In this exercise we examine 8 crystals of space group I4/mmm. The table reports their formation energy and density, each calculated with PBEsol as implemented in SIESTA.

```
crystal   formation energy (eV/atom)  density (g/cm³)
Ca2SiO4                       −3.147              3.8
Sr2SiO4                       −3.076              5.3
Ba2SiO4                       −2.930              6.3
Ag5Br4F                       −0.502              6.4
Al3Ru2                        −0.689              6.9
Ba3Tl2O6                      −1.900              7.5
CaAg3                         −0.184              7.7
W2Mo                          −0.008             16.4
```

The density is highest for W2Mo, which reaches 16.4 g/cm³, and lowest for Ca2SiO4, which has 3.8 g/cm³. In most cases, the crystals whose density is higher are also those whose formation energy is higher. One exception is Ba3Tl2O6. Its density of 7.5 g/cm³ exceeds the 6.4 g/cm³ of Ag5Br4F, while its formation energy, at −1.900 eV/atom, is lower than that of Ag5Br4F, at −0.502 eV/atom. If we separate the 3 crystals that contain silicon from the rest, we find a mean density of 5.1 g/cm³ for them and of 9.0 g/cm³ for the others.